Below are 15 point defects in crystals that contain tungsten with their gap between filled and empty levels and outward shift of the neighbours. The values come from GFN1-xTB calculations run in tblite.

| crystal | crystal structure | defect | gap between filled and empty levels (eV) | mean outward shift of neighbours (Å) |
|---|---|---|---|---|
| W2Mo2SeS7 | Cm | W vacancy (next to 4 S and 2 Se), cell of 23 atoms | 0.000 | 0.037 |
| WMoS4 | – | Mo vacancy, sheet, cell of 35 atoms | 0.578 | 0.034 |
| W2MoS6 | – | Mo vacancy, sheet, cell of 35 atoms | 0.701 | 0.033 |
| W2SeS3 | P3m1 | Se-on-S antisite (site 2 of 3), cell of 24 atoms | 1.523 | 0.017 |
| W3MoS8 | Imm2 | W vacancy (site 2 of 2), cell of 23 atoms | 0.339 | -0.006 |
| W4Se3S5 | Pm | W vacancy (site 2 of 4), cell of 23 atoms | 0.045 | -0.027 |
| W4SeS7 | P3m1 | S vacancy (site 1 of 7), cell of 47 atoms | 0.238 | -0.057 |
| WMoSe3S | P3m1 | S vacancy, cell of 23 atoms | 0.114 | -0.058 |
| WSe2 | P6_3/mmc | Se vacancy, −4.5% biaxial strain in the (0001) plane, cell of 23 atoms | 0.245 | -0.059 |
| W2Se3S | P3m1 | Se vacancy (site 1 of 3), cell of 23 atoms | 0.281 | -0.075 |
| W3TeS5 | – | W vacancy (next to 5 S and 1 Te), sheet, cell of 26 atoms | 0.255 | -0.092 |
| WMoSe4 | P-6m2 | Se vacancy (next to 3 Mo), −1.2% biaxial strain in the (0001) plane, cell of 23 atoms | 0.432 | -0.127 |
| WMoSe2S2 | P3m1 | S vacancy (site 2 of 4), cell of 35 atoms | 0.484 | -0.127 |
| WMoSeS3 | P3m1 | S vacancy (site 4 of 6), cell of 35 atoms | 0.466 | -0.136 |
| W3MoSe6S2 | P3m1 | Se vacancy (site 3 of 6), cell of 35 atoms | 0.414 | -0.144 |

At one end of the outward shift of the neighbours column stands the W vacancy in W2Mo2SeS7 with 0.037 Å. At the other end stands the Se vacancy in W3MoSe6S2 with -0.144 Å. Knowing the outward shift of the neighbours of a crystal here says little about its gap between filled and empty levels. Crystals that contain selenium, 11 in all, average -0.069 Å in outward shift of the neighbours, against -0.008 Å for the rest.